The work function, density of states near the Fermi level and surface energy of 8 films with (010) faces that contain aluminium were calculated with PBEsol by means of VASP. The values are reported in the table below.

| crystal | crystal structure | film | work function (eV) | DOS within 0.2 eV of the Fermi level (states/eV per atom) | surface energy (J/m²) |
|---|---|---|---|---|---|
| Al5Cu4Ag(010) | Cm | 8.2 Å | 4.7 | 0.3 | 1.3 |
| Al5Cu3Ag2(010) | C2/m | 6.2 Å | 4.6 | 0.4 | 1.3 |
| Al3Cu(010) | C2/m | 7.0 Å | 4.2 | 0.4 | 1.2 |
| Al3Ni2Pt(010) | Cmmm | 6.2 Å | 4.8 | 0.4 | 1.8 |
| Al2CuRh(010) | C2/m | 7.1 Å | 4.3 | 0.5 | 1.8 |
| TiTaAl6(010) | C2/m | 7.6 Å | 4.4 | 0.6 | 2.1 |
| Al3CoNi2(010) | P2_1/m | 4.0 Å | 4.8 | 0.8 | 2.0 |
| TiAl(010) | C2/m | 7.3 Å | 3.5 | 0.9 | 2.0 |

The density of states near the Fermi level ranges from 0.3 states/eV per atom for Al5Cu4Ag(010) to 0.9 states/eV per atom for TiAl(010). Crystals with a higher surface energy tend to have a higher density of states near the Fermi level as well. The tendency does not hold for Al5Cu4Ag(010) and Al3Cu(010). Here Al5Cu4Ag(010) has the higher surface energy (1.3 J/m², against 1.2 J/m² for Al3Cu(010)), but its density of states near the Fermi level, 0.3 states/eV per atom, is lower than the 0.4 states/eV per atom found for Al3Cu(010). The mean density of states near the Fermi level is 0.4 states/eV per atom among the 4 crystals that contain copper and 0.7 states/eV per atom among the remaining ones.